Computed change in volume per atom and substitution energy for point defects in crystals that contain lead

For 11 point defects in crystals that contain lead I ran PET-OMat-S calculations in UPET to get the change in volume per atom and substitution energy. The values are in the table.

| crystal | crystal structure | defect | change in volume (%) | substitution energy (eV) |
|---|---|---|---|---|
| Rb2PbO3 | Cmc2_1 | Al-doped, cell of 36 atoms | -2.79 | -3.5 |
| Ag5Pb2O6 | P-31m | Sn-doped, cell of 26 atoms | -1.90 | -2.0 |
| Ac2ZnPb | Heusler | La-doped, cell of 32 atoms | -0.64 | -0.1 |
| La2SnPbO6 | R-3 | In-doped, cell of 40 atoms | -3.14 | 0.0 |
| PbSe | rock salt | Be-doped, cell of 32 atoms | -0.30 | 0.4 |
| Sn2PbSe2S | P3m1 | Bi-doped, cell of 24 atoms | 0.37 | 0.8 |
| CdSnPb4Te6 | P-3m1 | Ag-doped, cell of 36 atoms | -1.72 | 0.9 |
| CdPbTe2 | R-3m | Sb-doped, cell of 28 atoms | -0.20 | 1.1 |
| CdPbTeSe | R3m | Sb-doped, +3% biaxial strain in the (0001) plane, cell of 28 atoms | 0.85 | 1.2 |
| MgPbSeS | R3m | Au-doped, cell of 28 atoms | 1.03 | 1.6 |
| PbTe | rock salt | Sn-doped, cell of 32 atoms | -0.36 | 1.9 |

The change in volume per atom of Au-doped MgPbSeS, 1.03 %, is the largest change in volume per atom here, while that of In-doped La2SnPbO6, -3.14 %, is the smallest change in volume per atom. I see a tendency for the substitution energy to be higher where the change in volume per atom is larger. I note Bi-doped Sn2PbSe2S as an exception. Against Sn-doped PbTe, it has the larger change in volume per atom (0.37 % against -0.36 %), while its substitution energy is lower (0.8 eV against 1.9 eV). Averaged over the 3 crystals that contain oxygen, the change in volume per atom is -2.61 %. For the rest it is -0.12 %.